Extinction coefficient at 589 nm and density in crystals that contain tungsten

Calculations with r2SCAN in VASP 6.6.1 give the extinction coefficient at 589 nm and density of the 13 crystals that contain tungsten shown in the table. The column for mean atomic mass reflects the formula alone, not the calculations.

```
crystal,structure,extinction coefficient at 589 nm,density (g/cm³),mean atomic mass (u)
CdWSe4,Pnc2,2.9,7.17,102
ZnCdW2Se8,P2,2.9,7.18,98
ZnWSe4,Pnc2,3.0,7.20,94
W2Mo4Si3,C2,2.7,8.74,93
CaWSe4,I4_1/a,1.4,5.29,90
WSi2,P6_222,2.2,9.98,80
WO2,Pbca,1.1,10.75,72
BaW2O6,P-31m,0.0,7.14,67
SrW2O6,P-31m,0.0,7.10,61
CaWS4,I4_1/a,0.6,3.99,59
CaW2O6,P-31m,0.0,7.13,56
MgW2O6,P-31m,0.5,8.08,54
CaWO4,I4_1/a,0.0,6.09,48
```

Crystals that contain oxygen, 6 in number, average an extinction coefficient at 589 nm of 0.3, the others 2.2. In most cases the extinction coefficient at 589 nm is higher where the mean atomic mass is higher. The tendency does not hold for BaW2O6 and MgW2O6: the mean atomic mass of BaW2O6 is higher (67 u against 54 u), while its extinction coefficient at 589 nm is lower (0.0 against 0.5).